### Table: outward shift of the neighbours, maximum shift of a host atom and defect formation energy of point defects in crystals that contain indium

The table below lists the outward shift of the neighbours, maximum shift of a host atom and defect formation energy of 7 point defects in crystals that contain indium, all calculated with PBEsol in VASP.

```
crystal,crystal structure,defect,mean outward shift of neighbours (Å),max. shift of a host atom (Å),defect formation energy (eV)
Al2GaInN4,Pm,"N vacancy (next to 3 Al and 1 Ga), cell of 31 atoms",0.1,0.12,5.212
InGaZnO4,R3m,"Zn-on-Ga antisite, cell of 28 atoms",0.1,0.10,2.635
GaIn3As3P,Pmm2,"As-on-Ga antisite, cell of 32 atoms",0.1,0.14,1.753
Al2Ga3InN6,P3m1,"In-on-Ga antisite (site 1 of 3), cell of 36 atoms",0.2,0.16,1.497
AlInAs2,P-4m2,"In-on-Al antisite, cell of 32 atoms",0.1,0.14,0.483
ScInCu2O4,P-3m1,"In-on-Cu antisite, cell of 32 atoms",0.2,0.21,0.356
AlGa2InO6,R3,"Al-on-Ga antisite (site 2 of 2), cell of 40 atoms",-0.1,0.06,-2.893
```

At the top of the range for maximum shift of a host atom stood the In-on-Cu antisite in ScInCu2O4 with 0.21 Å, and at the bottom stood the Al-on-Ga antisite in AlGa2InO6 with 0.06 Å. Crystals with a larger outward shift of the neighbours mostly had a larger maximum shift of a host atom as well.